### Computed Debye temperature, volume per atom and Poisson's ratio for crystals that contain indium

Using VASP at the PBEsol level, we obtained the Debye temperature, volume per atom and Poisson's ratio of 16 crystals that contain indium, as listed below.

\begin{tabular}{lrrrr}
\hline
crystal & structure & elastic Debye temperature (K) & volume per atom (Å³) & Poisson's ratio \\
\hline
In3Pb & Cmmm & 98 & 26.81 & 0.43 \\
InAgSn & P3m1 & 165 & 22.62 & 0.38 \\
InAsO4 & I4\_1/a & 426 & 10.93 & 0.35 \\
AlInCu2O4 & C2/m & 446 & 11.80 & 0.35 \\
Cs2InAgCl6 & Fm-3m & 188 & 27.98 & 0.33 \\
InPO4 & I4\_1/amd & 514 & 11.07 & 0.32 \\
GaIn2N3 & P3m1 & 417 & 14.12 & 0.32 \\
In4Sb2AsP & R3m & 215 & 30.64 & 0.30 \\
In4SbAsP2 & Pmm2 & 245 & 28.25 & 0.30 \\
InBP2 & R3m & 397 & 17.86 & 0.29 \\
AlIn2Sb3 & I-4m2 & 218 & 32.75 & 0.29 \\
Ga5In3Sb8 & I-4m2 & 219 & 30.84 & 0.28 \\
AlInAs2 & Pmn2\_1 & 295 & 25.37 & 0.28 \\
LuScIn2N4 & P2/m & 501 & 12.38 & 0.27 \\
AlInSe3 & Cc & 205 & 26.71 & 0.25 \\
La3InN & Pm-3m & 285 & 25.97 & 0.24 \\
\hline
\end{tabular}

At 514 K, the Debye temperature of InPO4 is the highest in the table. That of In3Pb, 98 K, is the lowest. A larger volume per atom mostly goes together with a lower Debye temperature. For In4SbAsP2 and InAgSn, the trend does not hold: the volume per atom is 28.25 Å³ for In4SbAsP2 and 22.62 Å³ for InAgSn, whereas the Debye temperature is 245 K and 165 K, respectively, so the Debye temperature of In4SbAsP2 is higher. Averaged over the 3 crystals that contain oxygen, the Debye temperature is 462 K. The remaining ones average 265 K.